We report calculated mean nearest-neighbour distance, formation energy and bulk modulus for 12 crystals of three elements. Calculations used HSE06 in the unnamed code. The mean atomic mass column is obtained from composition alone, not from the calculations.

| crystal | structure | mean nearest-neighbour distance (Å) | formation energy (eV/atom) | mean atomic mass (u) | bulk modulus (GPa) |
|---|---|---|---|---|---|
| VMoSi4 | Cmme | 2.543 | −0.498 | 43.2 | 212.36 |
| Ti2WSi2 | P4/mbm | 2.460 | −0.741 | 67.1 | 199.79 |
| V6SnPb | Pm-3 | 2.524 | −0.005 | 78.9 | 181.54 |
| Pd3RuSi8 | Pm-3m | 2.439 | −0.328 | 53.8 | 157.51 |
| Pt4Si3Ge5 | P-43m | 2.540 | −0.391 | 102.3 | 147.60 |
| NiSiGe | P4/nmm | 2.374 | −0.237 | 53.1 | 141.87 |
| Al10WMo | P321 | 2.732 | −0.230 | 45.8 | 134.33 |
| MgNb2O6 | C2/m | 1.863 | −2.775 | 34.0 | 115.74 |
| AlCuSn | Ima2 | 2.664 | 0.006 | 69.7 | 82.50 |
| CuAg2Sn3 | R-3c | 2.743 | 0.084 | 105.9 | 69.21 |
| Ca3GaO | Pm-3m | 2.597 | −1.388 | 41.2 | 52.89 |
| CoPtF6 | R-3 | 1.947 | −1.901 | 46.0 | 32.28 |

The bulk modulus ranges from 32.28 GPa for CoPtF6 to 212.36 GPa for VMoSi4. Bulk modulus and mean atomic mass show no systematic correlation here. The bulk modulus averages 171.83 GPa over the 5 entries that contain silicon and 95.50 GPa over all other entries.